Comparing formation energy, lattice parameter c and volume per atom across crystals of space group P-6 that contain tin

Here, 11 crystals of space group P-6 that contain tin are listed with their formation energy, lattice parameter c and volume per atom. Each value was computed with PBE in VASP 6.6.1.

```
crystal     formation energy (eV/atom)   c (Å)  volume per atom (Å³)
Pt6SiSn2                       -0.3955  3.6306                  17.2
GaNi6SnP                       -0.3509  3.2280                  12.6
Pd6SiGeSn                      -0.5798  3.5461                  15.9
Pt6SiGeSn                      -0.4225  3.6698                  16.2
Ge3Sn3P2N6                      0.2909  3.3015                  18.0
Ge3Sn3P5N3                      0.3989  3.4946                  21.1
CaHgSnSe3                      -0.5896  4.4234                  35.0
Ge3Sn3P6N2                      0.1001  3.8302                  23.4
Ge3Sn3N8                        0.1848  3.2784                  14.7
Ge3Sn3P8                        0.1128  3.8325                  27.1
CdW6SnSe6                      -0.1311  4.5652                  21.7
```

- The largest volume per atom in the table belongs to CaHgSnSe3 (35.0 Å³). The smallest volume per atom belongs to GaNi6SnP (12.6 Å³).
- The lattice parameter c and the volume per atom seem to rise together. There may be exceptions to this.
- The trend does not hold for Pt6SiGeSn and Ge3Sn3P5N3. Pt6SiGeSn has a lattice parameter c of 3.6698 Å, while Ge3Sn3P5N3 has 3.4946 Å. However, Pt6SiGeSn has a volume per atom of 16.2 Å³, which is smaller than the 21.1 Å³ of Ge3Sn3P5N3.
- The tendency also fails for Pd6SiGeSn and Ge3Sn3P2N6. Pd6SiGeSn has a lattice parameter c of 3.5461 Å, while Ge3Sn3P2N6 has 3.3015 Å. So Pd6SiGeSn has the larger lattice parameter c. Its volume per atom is smaller, though, with 15.9 Å³ against 18.0 Å³ for Ge3Sn3P2N6.

We should note a known trend. PBE tends to overestimate volumes slightly. This makes the densities slightly too low. The calculations say nothing about whether a crystal can be made. Some of the crystals in this list are only on paper.